Calculated elastic constant C33 and longitudinal speed of sound of crystals that contain iron

The table below gives calculated values of the elastic constant C33 and longitudinal speed of sound for 16 crystals that contain iron. All calculations used MACE-MPA-0 as implemented in MACE.

| crystal | C33 (GPa) | longitudinal speed of sound (km/s) |
|---|---|---|
| MnFeNiPt (R3m) | 277 | 4.3 |
| La2FeBiO6 (R-3) | 126 | 4.4 |
| Fe7Ni2 (P-31m) | 262 | 4.6 |
| FePdPt2 (P4/mmm) | 303 | 4.7 |
| Fe3Co2Pt7 (P-4m2) | 344 | 4.8 |
| Fe2NiPt (I4/mmm) | 275 | 4.9 |
| MnFeNi3Pt3 (P-4m2) | 311 | 5.0 |
| Mn2Fe3Ni4Pt (P4mm) | 233 | 5.0 |
| Mn3FeGe4 (R3) | 204 | 5.1 |
| InFeCo2 (P4/mmm) | 160 | 5.2 |
| MnFeCo3Ni3 (P4mm) | 249 | 5.7 |
| Nb2MnFe (P4/mmm) | 302 | 5.9 |
| Fe3Co2Ni (P4/mmm) | 235 | 6.0 |
| FeCoNi2 (I-4m2) | 282 | 6.1 |
| FeCoNi5Pd (P4/mmm) | 298 | 6.1 |
| La3Al2FeO9 (P4/mmm) | 311 | 7.2 |

The longitudinal speed of sound ranges from 4.3 km/s for MnFeNiPt to 7.2 km/s for La3Al2FeO9. The longitudinal speed of sound and the elastic constant C33 do not appear to be related in any systematic way here. For MnFeNi3Pt3 and Mn3FeGe4, the longitudinal speed of sound is nearly identical (5.0 km/s, 5.1 km/s), while the elastic constant C33 differs clearly (311 GPa, 204 GPa).